The following table gives the in-plane Young's modulus and mean nearest-neighbour distance for 9 sheets that contain aluminium. Every entry is the result of a PBEsol calculation performed with Quantum ESPRESSO 7.5.

| crystal | in-plane Young's modulus (N/m) | mean nearest-neighbour distance (Å) |
|---|---|---|
| AlBAs2 | 72.74 | 2.0564 |
| Al2SeS | 76.20 | 2.3796 |
| AlBP2 | 82.30 | 1.9621 |
| AlN | 112.50 | 1.7991 |
| Al3BN4 | 135.20 | 1.6190 |
| AlBN2 | 147.44 | 1.5347 |
| Al2BN3 | 147.90 | 1.5778 |
| AlB3N4 | 183.11 | 1.4967 |
| AlB2N3 | 184.87 | 1.5165 |

Of the crystals in the table, Al2SeS has the largest mean nearest-neighbour distance, 2.3796 Å, and AlB3N4 the smallest, 1.4967 Å. Looking down the table, I see that the crystals with a higher in-plane Young's modulus mostly show a smaller mean nearest-neighbour distance. A counterexample: Al2SeS (in-plane Young's modulus 76.20 N/m, mean nearest-neighbour distance 2.3796 Å) and AlBAs2 (in-plane Young's modulus 72.74 N/m, mean nearest-neighbour distance 2.0564 Å). The in-plane Young's modulus of Al2SeS is higher, yet its mean nearest-neighbour distance is larger.